# Calculated formation energy and elastic constant C44 for crystals of space group P-6m2 that contain carbon

The table holds the formation energy and elastic constant C44 of 12 crystals of space group P-6m2 that contain carbon. All values are my own calculations with PET-MAD-S 1.6, run in UPET 0.3.1.

| crystal | formation energy (eV/atom) | C44 (GPa) |
|---|---|---|
| ZrHfCN | −1.4180 | 108.02 |
| TiTa2CN2 | −1.1598 | 120.74 |
| Zr6AlSiC4 | −0.9200 | 109.48 |
| Ti4InSbC2 | −0.8285 | 83.79 |
| Nb3VC2N2 | −0.8253 | 85.91 |
| Ca2Y2Sb2C | −0.6350 | 33.87 |
| Li6SeC | −0.3122 | 15.68 |
| HfRuWC | −0.3034 | 70.77 |
| AlRuWC | 0.0223 | 69.74 |
| LiIn2TlC2 | 0.3145 | 10.44 |
| KIn2TlC2 | 0.7458 | 15.49 |
| NaIn2TlC2 | 0.7585 | 11.33 |

On the whole, the formation energy is lower where the elastic constant C44 is higher. An exception I find is HfRuWC, whose elastic constant C44 (70.77 GPa) is higher than that of Ca2Y2Sb2C (33.87 GPa) while its formation energy (−0.3034 eV/atom) is higher than that of Ca2Y2Sb2C (−0.6350 eV/atom).

AlRuWC and Li6SeC are another exception: AlRuWC has the higher elastic constant C44 (69.74 GPa against 15.68 GPa), yet its formation energy is higher (0.0223 eV/atom against −0.3122 eV/atom). In this set the formation energy is lowest for ZrHfCN (−1.4180 eV/atom) and highest for NaIn2TlC2 (0.7585 eV/atom). A similar elastic constant C44 does not mean a similar formation energy here: Li6SeC has 15.68 GPa and −0.3122 eV/atom, KIn2TlC2 has 15.49 GPa and 0.7458 eV/atom. Along LiIn2TlC2 0.3145 eV/atom, NaIn2TlC2 0.7585 eV/atom, KIn2TlC2 0.7458 eV/atom I see no steady trend in the formation energy.